For 9 crystals of space group P4/mmm, we calculated band gaps with PW91 as implemented in GPAW 26.7.0, and the results are collected below. For the structures, we relied on a prior relaxation with PBEsol. The mean atomic mass in the table is not a calculated result: it follows directly from the chemical formula.

```
crystal,mean atomic mass (u),band gap (eV)
CeHfO4,63.8,1.9
ZnFeO2,38.3,0.0
HfSnPb2O6,80.8,2.5
Ag4Cl3F,69.6,0.6
ScAlN2,25.0,0.7
CsNb2BiO7,58.2,1.6
Al4CuRu,45.4,0.0
TiSnPb2O6,67.7,1.8
ZrSnPb2O6,72.0,2.4
```

There is a clear tendency in the table for a higher mean atomic mass to come with a larger band gap. Look at Ag4Cl3F and CeHfO4 to see that the rule is not strict: Ag4Cl3F has a higher mean atomic mass (69.6 u against 63.8 u), but a smaller band gap (0.6 eV against 1.9 eV). Here the band gap increases step by step as one element moves down its group: TiSnPb2O6 1.8 eV, ZrSnPb2O6 2.4 eV, HfSnPb2O6 2.5 eV.

Band gaps calculated with PW91 are usually smaller than measured ones.